Computed band gaps for crystals that contain sulfur

We computed the band gaps of 8 crystals that contain sulfur at the PBEsol level in FLEUR, and the table gathers the values. All structures were taken from an earlier relaxation with PBE+D3(BJ). The mean atomic mass in the table is not a calculated quantity. It follows directly from the chemical formula. The band gaps reported here come from PBEsol, which usually places them lower than measurements do.

| crystal | mean atomic mass (u) | band gap (eV) |
|---|---|---|
| HfTeS (P3m1) | 112.7 | 0.00 |
| TaIrS4 (P2/m) | 83.6 | 0.00 |
| ZrHfSe2S2 (Cm) | 82.0 | 0.37 |
| HfS2 (CdI2 type) | 80.9 | 0.75 |
| Ga2SeS (P-6m2) | 62.6 | 0.94 |
| GaInS2 (P-6m2) | 62.2 | 0.93 |
| ReMo3S8 (P-6m2) | 60.9 | 0.00 |
| TiS2 (CdI2 type) | 37.3 | 0.00 |

The band gap and the mean atomic mass vary largely independently of each other across the table.